**Surface energy and electron affinity for films with (11-20) faces**

Listed here are 14 films with (11-20) faces with their surface energy and electron affinity. All values were calculated with r2SCAN in the unnamed code.

```
crystal           crystal structure    film  surface energy (J/m²)  electron affinity (eV)
ZnMoN2(11-20)              P6_3/mmc   7.2 Å                  2.693                   3.888
BN(11-20)                  wurtzite   7.7 Å                  2.379                   2.326
ScInN2(11-20)                  R-3m  14.8 Å                  2.292                   3.490
NaCoO2(11-20)                  R-3m   5.8 Å                  1.993                   3.106
InN(11-20)                 wurtzite   5.4 Å                  1.574                   4.751
CuScO2(11-20)              P6_3/mmc   6.4 Å                  1.150                   1.820
Sr2Au2AsP(11-20)              P-6m2   8.8 Å                  0.815                   3.079
BaMg2As2(11-20)               P-3m1   8.9 Å                  0.743                   2.468
KBiS2(11-20)                   R-3m  10.2 Å                  0.485                   3.018
AlGaBAs3(11-20)                P3m1   3.8 Å                  0.481                   3.806
K2PtC2(11-20)                 P-3m1   7.6 Å                  0.462                   2.135
Si2GeC(11-20)                  P3m1   6.8 Å                  0.442                   4.349
AlGaAsN(11-20)                 P3m1   5.3 Å                  0.423                   3.975
ZnSe(11-20)                wurtzite   4.0 Å                  0.324                   3.029
```

No clear connection between electron affinity and surface energy appears in these data. With almost equal electron affinity, 3.106 eV for NaCoO2(11-20) and 3.079 eV for Sr2Au2AsP(11-20), the two differ clearly in surface energy: 1.993 J/m² against 0.815 J/m².